All values in the following table come from r2SCAN calculations in the unnamed code and give the ionisation energy, electron affinity and minimum direct gap of 10 films that contain aluminium. Before these calculations, all structures were relaxed with PBE.

| crystal | crystal structure | film | ionisation energy (eV) | electron affinity (eV) | minimum direct gap (eV) |
|---|---|---|---|---|---|
| Al4SiC2(11-20) | R-3m | 7.1 Å | 4.2 | 3.8 | 0.75 |
| Al2Ga2InSb5(11-20) | R3m | 8.9 Å | 4.9 | 3.9 | 1.27 |
| ScAlIn2N4(010) | Cm | 8.6 Å | 5.0 | 3.6 | 1.39 |
| Al2Ga3SbAs4(010) | Imm2 | 8.3 Å | 5.1 | 4.0 | 1.25 |
| TaAlN2O(010) | Cc | 9.2 Å | 5.2 | 3.5 | 1.81 |
| Al2Ga2SbAs3(11-20) | R3m | 8.3 Å | 5.2 | 4.0 | 1.57 |
| AlGa2In2As5(11-20) | R3m | 4.2 Å | 5.5 | 3.6 | 2.05 |
| Al3InSb2P2(010) | Cm | 4.2 Å | 5.6 | 3.6 | 2.13 |
| Al5P3N2(11-20) | R3m | 3.6 Å | 5.8 | 3.5 | 2.38 |
| Al2AsP(010) | Cm | 9.9 Å | 5.8 | 4.6 | 1.45 |

There is a general tendency for the minimum direct gap to be larger in crystals whose ionisation energy is higher, with some exceptions. The tendency does not hold for Al2AsP(010) and AlGa2In2As5(11-20). Although the ionisation energy of Al2AsP(010) is higher (5.8 eV against 5.5 eV), its minimum direct gap is smaller than that of AlGa2In2As5(11-20) (1.45 eV against 2.05 eV). The largest minimum direct gap in the table belongs to Al5P3N2(11-20) (2.38 eV), and the smallest to Al4SiC2(11-20) (0.75 eV).